## Calculated mean nearest-neighbour distance, density and minimum direct gap of crystals that contain sulfur

For 12 crystals that contain sulfur, the table reports the mean nearest-neighbour distance, density and minimum direct gap as calculated with PBE+D3 in CP2K. The calculations do not produce the mean atomic mass. The formula alone determines it.

| crystal | mean nearest-neighbour distance (Å) | mean atomic mass (u) | density (g/cm³) | minimum direct gap (eV) |
|---|---|---|---|---|
| NaTlSb2S4 (C2/m) | 2.727 | 75 | 5.002 | 0.799 |
| Sn2Se3S (Pm) | 2.699 | 84 | 5.411 | 0.753 |
| SnSeS (P3m1) | 2.666 | 77 | 5.066 | 0.932 |
| MgS (rock salt) | 2.598 | 28 | 2.670 | 3.716 |
| Cd3SeS2 (C2) | 2.561 | 80 | 5.692 | 0.509 |
| AlGaIn2S6 (R3) | 2.441 | 52 | 4.296 | 1.016 |
| Al2SeS (P-6m2) | 2.391 | 41 | 2.936 | 2.250 |
| NaAlS2 (I4_1/amd) | 2.372 | 29 | 2.622 | 2.421 |
| AlPbS2F (P4/mmm) | 2.343 | 63 | 5.926 | 0.784 |
| RbLiSO (P3m1) | 2.129 | 35 | 2.518 | 0.706 |
| As4S3O3 (C2) | 1.988 | 44 | 3.482 | 2.384 |
| CuCSN (R3m) | 1.477 | 30 | 2.975 | 2.477 |

The table shows a tendency for the minimum direct gap to be smaller when the mean atomic mass is higher. SnSeS runs against this trend. Its mean atomic mass is higher than that of RbLiSO (77 u against 35 u), yet its minimum direct gap is larger (0.932 eV against 0.706 eV). No crystal here exceeds MgS in minimum direct gap (3.716 eV), and none falls below Cd3SeS2 (0.509 eV).